This table collects calculated lattice parameter c, shear modulus and density for 11 crystals of the CdI2 type, obtained with LDA in CP2K.

```
crystal   c (Å)  shear modulus (GPa)  density (g/cm³)
ZrTe2    6.5699                24.02             6.72
VI2      6.4245                14.11             5.65
VSe2     6.0016                34.04             6.25
ZrSe2    5.9979                26.33             5.82
Al2Co    5.9918                63.78             4.87
SnSe2    5.9014                20.62             6.20
GeSe2    5.8915                17.51             5.91
VBr2     5.8663                16.01             4.97
TiSe2    5.8390                31.08             5.67
ZrS2     5.6337                31.70             4.11
SnS2     5.6110                26.27             4.73
```

Al2Co has the highest shear modulus in the set, 63.78 GPa, while VI2 has the lowest shear modulus, 14.11 GPa. The table shows no clear relation between the density and the shear modulus. Down the group, ZrS2 31.70 GPa, ZrSe2 26.33 GPa, ZrTe2 24.02 GPa, the shear modulus decreases at every step.